### Calculated densities of states near the Fermi level of crystals that contain carbon

Using PBE in SIESTA, densities of states near the Fermi level were calculated for 11 crystals that contain carbon, and the table gives the results. The crystal structures were relaxed beforehand with another method, PBEsol. The mean atomic mass needs no calculation of the crystal, since the formula fixes it.

```
crystal	structure	DOS within 0.2 eV of the Fermi level (states/eV per atom)	mean atomic mass (u)
TaVMoC2	R3m	0.619	70.4
Ti2NbP2C	P3m1	0.593	43.8
CrMoC2S2	P2/m	0.501	39.3
HfVCN	R3m	0.440	63.9
HfTi2CN2	Imm2	0.358	52.4
HfTiCN	R-3m	0.311	63.1
Hf4TiCN4	R3m	0.302	83.0
TaNb2C3	I4/mmm	0.298	67.1
Sc2Hf3PC4	R3m	0.262	70.4
Hf2CO	R-3m	0.257	96.2
TiW2CN2	P-6m2	0.248	75.9
```

- With 0.619 states/eV per atom, TaVMoC2 has the highest density of states near the Fermi level in the table, while TiW2CN2 has the lowest, 0.248 states/eV per atom.
- A tendency is clear: where the mean atomic mass is higher, the density of states near the Fermi level is mostly lower.
- Against the trend, the density of states near the Fermi level of TaVMoC2 (0.619 states/eV per atom) is higher than that of HfTi2CN2 (0.358 states/eV per atom), even though the mean atomic mass of TaVMoC2 is higher, 70.4 u against 52.4 u.
- Taking the 6 crystals that contain hafnium as one group, their mean density of states near the Fermi level is 0.322 states/eV per atom, against 0.452 states/eV per atom for the rest.

Not all of these crystals are known to exist outside calculations. Results of this kind do not show which ones can be made.